Electron affinity and band gap in a set of films that contain indium

Below are the electron affinity and band gap of 12 films that contain indium. We calculated them with PBE+D3(BJ), using GPAW 26.7.0. Structural relaxation was done first, with PBEsol, not with the method used for the values here.

| crystal | crystal structure | film | electron affinity (eV) | band gap (eV) |
|---|---|---|---|---|
| LiInTe2(11-20) | P3m1 | 4.5 Å | 3.64 | 2.1 |
| Ga2InAs2P(100) | I-4m2 | 8.1 Å | 3.88 | 0.9 |
| AlIn4Sb3As2(010) | Cm | 6.7 Å | 4.39 | 0.3 |
| InCuSe2(110) | I-42d | 6.1 Å | 4.45 | 0.6 |
| In2CuAgS4(100) | I-4 | 14.0 Å | 4.12 | 0.9 |
| In2Te5(100) | I4/m | 8.0 Å | 3.86 | 1.2 |
| InAuTe2(11-20) | P3m1 | 9.1 Å | 4.16 | 0.9 |
| GaInBiSb(11-20) | R3m | 9.1 Å | 3.88 | 0.5 |
| In2SbAs(11-20) | R3m | 4.5 Å | 3.43 | 1.4 |
| AlIn2SbAs2(11-20) | P3m1 | 8.7 Å | 3.92 | 1.0 |
| InAgSe2(11-20) | P3m1 | 8.6 Å | 4.64 | 0.8 |
| Ga3InAs2P2(010) | Cm | 10.0 Å | 4.19 | 0.9 |

On the whole, a crystal with a larger band gap has a smaller electron affinity. This is a tendency, not a law. Compare Ga3InAs2P2(010) and GaInBiSb(11-20). Ga3InAs2P2(010) has the larger band gap, 0.9 eV against 0.5 eV. But its electron affinity, 4.19 eV, is larger than the 3.88 eV of GaInBiSb(11-20). The largest electron affinity belongs to InAgSe2(11-20), with 4.64 eV. The smallest electron affinity belongs to In2SbAs(11-20), with 3.43 eV.